The table below lists the maximum atomic spin moment and density of states near the Fermi level of 13 films that contain iron, all calculated with WC in FLEUR. The crystal structures used here had been relaxed beforehand with PBEsol.

| crystal | crystal structure | film | max. spin moment of an atom (μB) | DOS within 0.2 eV of the Fermi level (states/eV per atom) |
|---|---|---|---|---|
| FeRh(110) | CsCl type | 12.6 Å | 3.199 | 0.94 |
| FeNiPd(010) | Imm2 | 8.8 Å | 3.027 | 1.06 |
| FePt(101) | P4/mmm | 17.5 Å | 2.998 | 0.77 |
| FeRu2Sn(110) | Heusler | 6.5 Å | 2.957 | 1.06 |
| FeNi3(111) | Cu3Au type | 8.1 Å | 2.891 | 0.83 |
| Fe2CoNi(100) | Pmma | 7.0 Å | 2.860 | 1.18 |
| Fe2NiPt(110) | Pmmm | 8.5 Å | 2.853 | 0.87 |
| FeNi(110) | P4/mmm | 3.5 Å | 2.837 | 0.98 |
| Fe2NiCu3(010) | – | 11 Å, Fe at the surface | 2.779 | 0.83 |
| Fe3Ni(111) | Cu3Au type | 4.0 Å | 2.693 | 1.16 |
| Fe5Ni2(100) | C2/m | 12.2 Å | 2.588 | 1.13 |
| GaFe3(111) | Cu3Au type | 8.3 Å | 2.426 | 0.99 |
| Fe2O3(10-11) | R-3c | 7.8 Å | 2.423 | 0.62 |

Knowing the density of states near the Fermi level of a crystal in this table tells us little about its maximum atomic spin moment. The highest density of states near the Fermi level in the table belongs to Fe2CoNi(100) (1.18 states/eV per atom), the lowest to Fe2O3(10-11) (0.62 states/eV per atom).